Table of effective hole masses for crystals that contain oxygen

Calculations with r2SCAN+rVV10 in the unnamed plane-wave code were carried out for 8 crystals that contain oxygen, and the resulting effective hole masses are collected in the table. Unlike the other columns, the mean atomic mass is taken from the formula rather than from the calculations.

| crystal | mean atomic mass (u) | hole mass (mₑ) |
|---|---|---|
| MgZnSn2O6 (R3) | 42 | 2.050 |
| Nb2O5 (C2/m) | 38 | 1.899 |
| LaYGa2O6 (I-42m) | 46 | 0.863 |
| ZrTiZn2O6 (R3) | 37 | 2.651 |
| ZnCdSn2O4 (P4mm) | 60 | 0.575 |
| Ba2ZrGeO6 (Amm2) | 53 | 1.519 |
| BaTi2PbO6 (I4mm) | 54 | 0.883 |
| Zr3SnPb2O9 (P-3m1) | 63 | 0.514 |

A higher mean atomic mass mostly goes together with a smaller effective hole mass in this table. Exceptions exist, such as MgZnSn2O6 compared with Nb2O5. The mean atomic mass of MgZnSn2O6 (42 u) is higher than that of Nb2O5 (38 u), but its effective hole mass (2.050 mₑ) is larger than 1.899 mₑ.